Maximum atomic spin moment and band gap for a set of crystals that contain rhenium

For 7 crystals that contain rhenium, the maximum atomic spin moment and band gap were calculated in Quantum ESPRESSO at the PBEsol level and are listed below. Before these calculations, all structures were relaxed using PBE.

| crystal | structure | max. spin moment of an atom (μB) | band gap (eV) |
|---|---|---|---|
| Co2ReWO8 | P2 | 2.35 | 0.000 |
| FeNiPtRe | Pmmm | 2.18 | 0.000 |
| K2ReI6 | Fm-3m | 2.02 | 0.694 |
| K2ReBr6 | Fm-3m | 1.90 | 0.845 |
| K2ReCl6 | Fm-3m | 1.75 | 0.934 |
| Fe2Re | P6_3/mmc | 1.35 | 0.000 |
| BaSrReSnO6 | P3m1 | 0.34 | 0.000 |

Of all entries, Co2ReWO8 has the largest maximum atomic spin moment at 2.35 μB, while BaSrReSnO6 has the smallest at 0.34 μB. Maximum atomic spin moment and band gap do not appear to be related in any clear way here. The series K2ReCl6 1.75 μB, K2ReBr6 1.90 μB, K2ReI6 2.02 μB replaces one element by the next one down its group, and maximum atomic spin moment grows at each step.